Below are the maximum gap near the Fermi level and maximum atomic spin moment of 14 gallium-doped crystals. All values come from HSE06 calculations run in VASP. The geometries come from an earlier relaxation with r2SCAN.

| crystal | crystal structure | defect | max. gap near the Fermi level (eV) | max. spin moment of an atom (μB) |
|---|---|---|---|---|
| BiFeO3 | R3c | Ga-doped, cell of 40 atoms | 3.3 | 4.142 |
| PbCl2 | Pnma | Ga-doped, cell of 24 atoms | 1.8 | 0.432 |
| CdBr2 | – | Ga-doped, sheet, cell of 36 atoms | 2.2 | 0.402 |
| BeO | P4_2/mnm | Ga-doped, cell of 32 atoms | 5.4 | 0.340 |
| Mg3MoN4 | Pmn2_1 | Ga-doped, cell of 32 atoms | 3.5 | 0.305 |
| Ge2SiN4 | P2_1/m | Ga-doped, cell of 28 atoms | 3.4 | 0.234 |
| CuPN2 | I-42d | Ga-doped, cell of 32 atoms | 2.7 | 0.227 |
| SiGe5N8 | I-4 | Ga-doped, cell of 28 atoms | 3.2 | 0.165 |
| Si3Sn3N8 | C2 | Ga-doped, cell of 28 atoms | 2.0 | 0.150 |
| Sr3Ti2O7 | I4/mmm | Ga-doped, cell of 48 atoms | 3.0 | 0.135 |
| AlAgSiO4 | I-4 | Ga-doped, cell of 35 atoms | 3.4 | 0.126 |
| ZnCd3Te4 | P-43m | Ga-doped, cell of 32 atoms | 1.0 | 0.122 |
| ZrSiO4 | I4_1/a | Ga-doped, cell of 60 atoms | 5.6 | 0.105 |
| ScNbSi2O8 | I-4m2 | Ga-doped, cell of 36 atoms | 4.0 | 0.084 |

We see no clear link between the maximum gap near the Fermi level and the maximum atomic spin moment for these crystals.